## Films that contain aluminium and their calculated maximum atomic spin moment, density of states near the Fermi level and work function

Calculated values of maximum atomic spin moment, density of states near the Fermi level and work function are given below for 10 films that contain aluminium. All were obtained with PBE using GPAW.

```
crystal            crystal structure                     film  max. spin moment of an atom (μB)  DOS within 0.2 eV of the Fermi level (states/eV per atom)  work function (eV)
Al2CoNi(001)                    Cmcm                    6.1 Å                              0.00                                                        0.6                4.81
Ti4AlGaSi2(010)                    –  10 Å, Al at the surface                              0.57                                                        0.9                4.25
Mn2ZnAl(110)                  P4/mmm                    7.7 Å                              3.14                                                        0.9                4.37
Al2Fe3Ni5(110)                     –   9 Å, Al at the surface                              2.59                                                        0.8                4.57
Ti2Al3Co5Cu5(100)                  –   7 Å, Ti at the surface                              1.24                                                        0.8                4.00
Ti4AlSi3(001)                      –  10 Å, Al at the surface                              0.47                                                        0.8                4.19
AlFe3(110)                         –   8 Å, Fe at the surface                              2.48                                                        1.0                4.72
Al2Fe3Ru3(110)                     –   8 Å, Ru at the surface                              2.34                                                        1.1                4.71
Mn2AlGa(101)                       –   9 Å, Al at the surface                              2.92                                                        0.7                4.58
AlNi6Pt(111)                       –   8 Å, Al at the surface                              0.50                                                        1.4                4.99
```

Among the crystals listed, Mn2ZnAl(110) has the largest maximum atomic spin moment, at 3.14 μB, and Al2CoNi(001) the smallest, at 0.00 μB. The values in the table give no indication of a clear link between the work function and the maximum atomic spin moment.